The table covers 7 crystals of space group R3m. For each one it lists the lattice thermal conductivity at 300 K, elastic constant C33 and transverse speed of sound, as calculated in UPET with PET-MAD-S 1.6.

| crystal | lattice thermal conductivity at 300 K (W/(m K)) | C33 (GPa) | transverse speed of sound (km/s) |
|---|---|---|---|
| AlInBi2 | 10.41 | 77 | 1.79 |
| In7Sb6As | 10.78 | 84 | 1.95 |
| Zn5Cd2S7 | 8.54 | 133 | 2.45 |
| AlGa4As2P3 | 28.62 | 151 | 3.24 |
| InAlSb2 | 14.50 | 88 | 2.13 |
| Al3B2As3P2 | 30.98 | 231 | 4.12 |
| AlInP2 | 36.69 | 140 | 3.14 |

The elastic constant C33 runs from 77 GPa for AlInBi2 up to 231 GPa for Al3B2As3P2. Every crystal holds the same place in the ranking by transverse speed of sound as in the ranking by elastic constant C33. If we split the table, the 3 crystals that contain phosphorus average 174 GPa in elastic constant C33, and the rest average 96 GPa.